The table below lists the calculated change in volume per atom and distance to the site's neighbours of 9 point defects in crystals that contain silicon. All values were obtained with PET-OMat-S in UPET.

```
crystal,crystal structure,defect,change in volume (%),mean distance to neighbours (Å)
PtSi,Pnma,25% Cu,-2.258,2.648
MoSiC2,R3m,"N-doped, cell of 28 atoms",-1.016,1.829
YbScSi2,Amm2,"6.25% Ga, +0.75% biaxial strain in the (100) plane",0.387,2.523
Ni2Pt2Si3Ge,P4mm,"Ga-doped, −2% biaxial strain in the (001) plane, cell of 32 atoms",0.458,2.662
Si7Ge,Cm,1.59% Al,0.474,2.435
NbSi2,I4/mmm,"Zr-doped, cell of 27 atoms",1.328,2.804
VSi2,P6_422,16.7% Ti,1.732,2.616
Ni2SiGe,P2_1/m,"In-doped, cell of 32 atoms",2.309,2.560
CoSi2,fluorite,25% Ge,5.122,2.381
```

Within this set, change in volume per atom and distance to the site's neighbours vary without an evident link. Of all the entries, Zr-doped NbSi2 shows the largest distance to the site's neighbours and N-doped MoSiC2 the smallest: 2.804 Å against 1.829 Å.